Results for crystals of space group Cmmm: band gap and effective hole mass

For 13 crystals of space group Cmmm, the band gap and effective hole mass were calculated with GLLB-SC using GPAW, and the results are collected in the table below. The crystal structures had been relaxed with PBEsol before these calculations were carried out. The mean atomic mass is determined by the formula and does not depend on the calculations.

| crystal | mean atomic mass (u) | band gap (eV) | hole mass (mₑ) |
|---|---|---|---|
| TlBiI4 | 153.5 | 1.8 | 0.45 |
| Sc3InN4 | 38.2 | 2.4 | 0.58 |
| Ta2O5 | 63.1 | 4.5 | 2.58 |
| Si3GeO8 | 23.7 | 6.4 | 1.58 |
| SiGeO4 | 27.5 | 5.4 | 1.38 |
| YAl7N8 | 24.4 | 5.6 | 0.62 |
| TlBiBr4 | 122.2 | 2.5 | 0.56 |
| HfSiO4 | 45.1 | 4.5 | 2.04 |
| TlBiCl4 | 92.5 | 3.2 | 0.68 |
| SnSiO4 | 35.1 | 4.5 | 1.62 |
| TaAsO4 | 53.3 | 1.9 | 1.77 |
| HfTiO4 | 48.4 | 4.3 | 2.41 |
| HfSiGe2O8 | 40.0 | 4.5 | 2.07 |

The band gap ranges from 1.8 eV for TlBiI4 to 6.4 eV for Si3GeO8. There is a general tendency for the band gap to fall as the mean atomic mass rises: a higher mean atomic mass mostly goes with a smaller band gap. Ta2O5 and Sc3InN4 go against this tendency. The mean atomic mass is higher for Ta2O5 (63.1 u) than for Sc3InN4 (38.2 u), whereas the band gap of Ta2O5, 4.5 eV, is larger than that of Sc3InN4, 2.4 eV. Averaged over the 3 crystals that contain germanium, the band gap is 5.4 eV. The remaining crystals average 3.5 eV. The band gap decreases steadily along the series TlBiCl4 3.2 eV, TlBiBr4 2.5 eV, TlBiI4 1.8 eV, in which a single element is replaced by the next one down its group.